For 8 crystals of space group Pmm2 that contain palladium, the lattice parameter a and density of states near the Fermi level were calculated with CP2K at the PBEsol level. The results are given in the table.

| crystal | a (Å) | DOS within 0.2 eV of the Fermi level (states/eV per atom) |
|---|---|---|
| ZnCd2Pd | 3.025 | 0.313 |
| ZnIn2Pd | 3.287 | 0.310 |
| Cu5PdSn2 | 4.333 | 0.309 |
| NiCu4PdSn2 | 4.320 | 0.417 |
| NiPdSiGe | 3.275 | 0.296 |
| ZnPdPb2 | 3.564 | 0.391 |
| ZnHg2Pd | 3.139 | 0.330 |
| Au3Pd | 2.853 | 0.353 |

No systematic dependence of the density of states near the Fermi level on the lattice parameter a can be discerned from these data. Although Cu5PdSn2 and NiCu4PdSn2 have almost equal lattice parameters a (4.333 Å and 4.320 Å), a clear difference in the density of states near the Fermi level is found, with 0.309 states/eV per atom against 0.417 states/eV per atom. Of all entries, Cu5PdSn2 has the largest lattice parameter a and Au3Pd the smallest, with 4.333 Å and 2.853 Å respectively.